For 10 crystals of three elements, minimum direct gaps were calculated with PBE in FLEUR and are tabulated below. Mean atomic masses derive from the chemical formulas, not from the calculations.

```
crystal	structure	mean atomic mass (u)	minimum direct gap (eV)
CsPbI3	P4/mbm	144.16	1.59
Pb4Te3Se	R-3m	161.32	0.74
Mg3AsP	Cmme	35.76	0.68
Y2MgTe4	P-6m2	101.79	1.12
Rb2HfCl6	Fm-3m	62.46	4.17
YScO3	P6_3/mmc	36.37	3.25
NaYSe2	R-3m	67.46	2.78
GaIn3O6	R3	51.02	1.26
Rb2BrF	P4/mbm	67.46	3.59
Pb3Te2S	P-3m1	151.48	0.73
```

No clear trend links the mean atomic mass to the minimum direct gap for these crystals. Similar mean atomic mass (35.76 u for Mg3AsP, 36.37 u for YScO3) does not imply similar minimum direct gap here: 0.68 eV against 3.25 eV. Crystals that contain tellurium (3 in total) average 0.86 eV in minimum direct gap, the others 2.47 eV.